**Change in volume per atom and distance to the site's neighbours of potassium-doped crystals**

The following 18 potassium-doped crystals are listed with their change in volume per atom and distance to the site's neighbours, as calculated with PET-MAD-S 1.6 in the program UPET 0.3.1.

| crystal | crystal structure | defect | change in volume (%) | mean distance to neighbours (Å) |
|---|---|---|---|---|
| NaMo3Se3 | P6_3/m | K-doped, cell of 28 atoms | 2.5 | 3.47 |
| SrCu4As2 | R-3m | K-doped, cell of 28 atoms | 0.9 | 3.39 |
| SrCd | CsCl type | K-doped, cell of 32 atoms | 0.6 | 3.56 |
| SrSi2 | I4_1/amd | K-doped, cell of 30 atoms | 0.3 | 3.34 |
| BaSi2 | CdI2 type | K-doped, cell of 27 atoms | -0.1 | 3.33 |
| Ba2SrSi6 | P-1 | K-doped, cell of 36 atoms | -0.1 | 3.70 |
| SrB6 | Pm-3m | K-doped, cell of 56 atoms | -0.1 | 3.08 |
| Rb4Au7Sn2 | R-3m | K-doped, cell of 26 atoms | -0.3 | 3.87 |
| BaZn2 | Imma | K-doped, cell of 24 atoms | -0.3 | 3.82 |
| BaSrTiNbO6 | F-43m | K-doped, cell of 40 atoms | -0.3 | 2.89 |
| Rb2TeBr6 | Fm-3m | K-doped, cell of 36 atoms | -0.4 | 3.81 |
| RbCaF3 | cubic perovskite | K-doped, cell of 35 atoms | -0.4 | 3.12 |
| Rb2SnBr6 | Fm-3m | K-doped, cell of 36 atoms | -0.4 | 3.77 |
| BaAl4 | I4/mmm | K-doped, cell of 25 atoms | -0.5 | 3.56 |
| RbCu4S3 | P4/mmm | K-doped, cell of 32 atoms | -0.8 | 3.66 |
| Ba2ZrTaO6 | P4/mmm | K-doped, cell of 30 atoms | -0.9 | 2.96 |
| BaSrZrGeO6 | F-43m | K-doped, cell of 40 atoms | -0.9 | 2.85 |
| Cs2P3 | Fmmm | K-doped, cell of 30 atoms | -1.4 | 3.52 |

The distance to the site's neighbours does not follow the change in volume per atom in any clear way for these crystals. The change in volume per atom ranges from -1.4 % for K-doped Cs2P3 to 2.5 % for K-doped NaMo3Se3.